Table of crystals that contain nitrogen with their density, density of states near the Fermi level and volume per atom

The following table collects calculated density, density of states near the Fermi level and volume per atom for 14 crystals that contain nitrogen. We obtain them with rVV10 in the unnamed plane-wave code. We take the mean atomic mass from the chemical formula. No calculation is needed for it.

| crystal | structure | density (g/cm³) | mean atomic mass (u) | DOS within 0.2 eV of the Fermi level (states/eV per atom) | volume per atom (Å³) |
|---|---|---|---|---|---|
| B2AsN | C2/m | 4.1 | 28 | 0.15 | 11.3 |
| B2AsN | P-3m1 | 3.8 | 28 | 0.10 | 11.9 |
| Ti2N | rutile | 4.8 | 37 | 0.50 | 12.6 |
| Al2BrN | P-6m2 | 3.0 | 37 | 0.06 | 20.8 |
| NbV2CN2 | Pm | 6.1 | 39 | 0.25 | 10.6 |
| Al3GaSbN3 | P3m1 | 4.4 | 39 | 0.14 | 15.0 |
| GaB3Sb2N2 | Pmm2 | 4.9 | 47 | 0.11 | 16.0 |
| TaVCN | Pmm2 | 10.3 | 64 | 0.68 | 10.4 |
| GaInAsN | R3m | 5.9 | 68 | 0.24 | 19.3 |
| AlInSbN | Cm | 5.4 | 69 | 0.25 | 21.2 |
| Ga2IN | P-6m2 | 5.1 | 70 | 0.18 | 22.6 |
| NbW2CN2 | Pm | 12.0 | 83 | 0.36 | 11.6 |
| WBrN | P-6m2 | 10.0 | 93 | 0.82 | 15.4 |
| ReBrN | P-6m2 | 10.4 | 93 | 0.64 | 14.9 |

- Crystals with a higher density mostly have a higher mean atomic mass as well.
- Compare NbV2CN2 with Ga2IN: the density is 6.1 g/cm³ for NbV2CN2 and 5.1 g/cm³ for Ga2IN, while the mean atomic mass is 39 u and 70 u. So the crystal with the higher density here has the lower mean atomic mass.
- Each atom in Ga2IN occupies 22.6 Å³, compared with 10.6 Å³ in NbV2CN2. This larger volume per atom outweighs the heavier atoms of Ga2IN and makes it the less dense crystal.
- B2AsN (C2/m) and Al2BrN also break the tendency: B2AsN (C2/m) has the higher density, 4.1 g/cm³ against 3.0 g/cm³, but its mean atomic mass of 28 u is lower than the 37 u of Al2BrN.
- Although the atoms of Al2BrN are heavier, it is the less dense of the two, because they take up more room: 20.8 Å³ per atom against 11.3 Å³ for B2AsN (C2/m).
- Of all entries, NbW2CN2 has the highest density, at 12.0 g/cm³, and Al2BrN the lowest density, at 3.0 g/cm³.